The following 9 crystals that contain lithium are listed with their band gap and volume per atom, as calculated with AM05 in the program VASP.

```
crystal              band gap (eV)  volume per atom (Å³)
Li3Sb (P4/mmm)                0.00                18.038
Li2MgHg (P4/mmm)              0.00                18.570
NaLiSc2Te4 (P4/mmm)           0.00                25.653
CaLiGa (P-6m2)                0.00                22.780
LiPt7 (Fm-3m)                 0.00                14.440
Li3Sb (P6_3/mmc)              0.43                19.605
LiBiO3 (R-3c)                 0.63                12.200
CsLiSO (P3m1)                 1.03                25.577
KLiSe (P4/nmm)                2.63                24.382
```

The largest volume per atom in the table belongs to NaLiSc2Te4 (25.653 Å³), the smallest to LiBiO3 (12.200 Å³). The volume per atom does not follow the band gap in any clear way for these crystals.